### Calculated volume per atom and density for crystals of space group R3m

Here we have 11 crystals of space group R3m, and for each one the table lists the volume per atom and density, which we calculated with SevenNet-l3i5 in SevenNet.

```
crystal    volume per atom (Å³)  density (g/cm³)
ZrHf4CN4                  11.98            12.10
Hf2Ti3CN4                 10.64             8.88
Hg7SeS6                   27.61             7.20
Sb5As3                    28.70             6.03
GeSnTeSe                  28.61             5.77
SiSn3                     31.76             5.02
MgAlInO4                  11.54             4.73
Zn8Se5S3                  22.35             4.71
Cd7SeS6                   26.71             4.70
Si6PbC                    19.83             4.06
V4SeS7                    18.57             3.78
```

So here the volume per atom doesn't follow the density in any obvious way. Here is the rule we rely on: mean atomic mass divided by volume per atom gives the density. In units of u and Å³, a factor of 1.6605 turns that into g/cm³.